## Calculated Young's modulus, volume per atom and longitudinal speed of sound for crystals of space group P-3m1

The table below lists the Young's modulus, volume per atom and longitudinal speed of sound of 6 crystals of space group P-3m1. All values were calculated with LDA in VASP.

```
crystal,Young's modulus (GPa),volume per atom (Å³),longitudinal speed of sound (km/s)
Sc2VN3,476.40,9.8,10.201
Be2CuAs2,102.98,13.7,5.240
ScInCu2O4,117.45,12.7,6.080
Y3MgTl2,79.81,25.1,3.720
Na2PdC2,61.01,17.0,4.986
MgBe2As2,125.48,15.3,6.034
```

I found that a higher longitudinal speed of sound usually went together with a smaller volume per atom. This did not hold for MgBe2As2 and Be2CuAs2. The longitudinal speed of sound of MgBe2As2 was higher, 6.034 km/s against 5.240 km/s, yet its volume per atom was larger, 15.3 Å³ against 13.7 Å³. The largest volume per atom in the table was found for Y3MgTl2, at 25.1 Å³, while the smallest volume per atom was that of Sc2VN3, at 9.8 Å³.